**Point defects in crystals that contain silicon and their maximum atomic spin moment and gap between filled and empty levels**

The table holds 6 point defects in crystals that contain silicon. It lists their maximum atomic spin moment and gap between filled and empty levels. VASP 6.6.1 was used to compute these with PBE. The structures used here come from a relaxation with PBEsol.

\begin{tabular}{lrrrr}
\hline
crystal & crystal structure & defect & max. spin moment of an atom (μB) & gap between filled and empty levels (eV) \\
\hline
Si2GeN4 & P2\_1/m & N interstitial, cell of 29 atoms & 0.5 & 0.991 \\
SiGe & P3m1 & Ge vacancy (site 1 of 3), +1.5\% biaxial strain in the (0001) plane, cell of 23 atoms & 0.0 & 0.000 \\
Si3N4 & P6\_3/m & N vacancy (site 1 of 2), cell of 41 atoms & 0.1 & 0.000 \\
SiGe6Sn5 & P3m1 & Ge vacancy (site 4 of 6), cell of 35 atoms & 0.0 & 0.000 \\
Si3Ge3N8 & Cc & N-on-Si antisite (site 1 of 3), cell of 28 atoms & 0.3 & 0.257 \\
Si3GeO8 & C2 & Si vacancy (site 1 of 2), cell of 23 atoms & 0.8 & 0.863 \\
\hline
\end{tabular}

Crystals with a larger gap between filled and empty levels mostly have a larger maximum atomic spin moment as well. This is a tendency, not a strict rule. The N interstitial in Si2GeN4 and the Si vacancy in Si3GeO8 go against this tendency. The N interstitial in Si2GeN4 has the larger gap between filled and empty levels, 0.991 eV against 0.863 eV. Yet its maximum atomic spin moment is smaller, 0.5 μB against 0.8 μB.